For this numerical experiment the c-axis product of resistivity and mean free path and c-axis Drude plasma energy of 9 crystals that contain molybdenum were calculated with PBEsol, using VASP, and the results are collected in the following table. The mean atomic mass listed for each crystal follows from its formula alone and does not come from the calculations.

```
crystal    structure  mean atomic mass (u)  c-axis product of resistivity and mean free path (×10⁻¹⁶ Ω m²)  c-axis Drude plasma energy (eV)
Ta2Mo3          R-3m                129.95                                                           10.59                             5.98
WMoSiGe         P3m1                 95.13                                                           13.72                             4.19
TaWMoAs3        P3m1                114.25                                                           11.07                             4.88
TaWMoP3           R3                 92.28                                                            8.30                             6.01
WMoGe           P3m1                117.47                                                           18.89                             3.29
Al2Mo         P4/mmm                 49.97                                                           16.59                             3.65
W3Mo            R-3m                161.87                                                            7.61                             7.86
TaNbMo2C2       P3m1                 81.63                                                           10.44                             5.55
RhIr2Mo         P3m1                145.82                                                            8.59                             4.81
```

Within the table, W3Mo has the highest c-axis Drude plasma energy, at 7.86 eV, while WMoGe has the lowest, at 3.29 eV. Crystals with a higher c-axis Drude plasma energy tend to have a smaller c-axis product of resistivity and mean free path, although the trend is not strict. An exception to the trend appears when Ta2Mo3 is compared with RhIr2Mo. The c-axis Drude plasma energy of Ta2Mo3, 5.98 eV, is higher than that of RhIr2Mo, 4.81 eV, and still its c-axis product of resistivity and mean free path is larger, 10.59 ×10⁻¹⁶ Ω m² against 8.59 ×10⁻¹⁶ Ω m².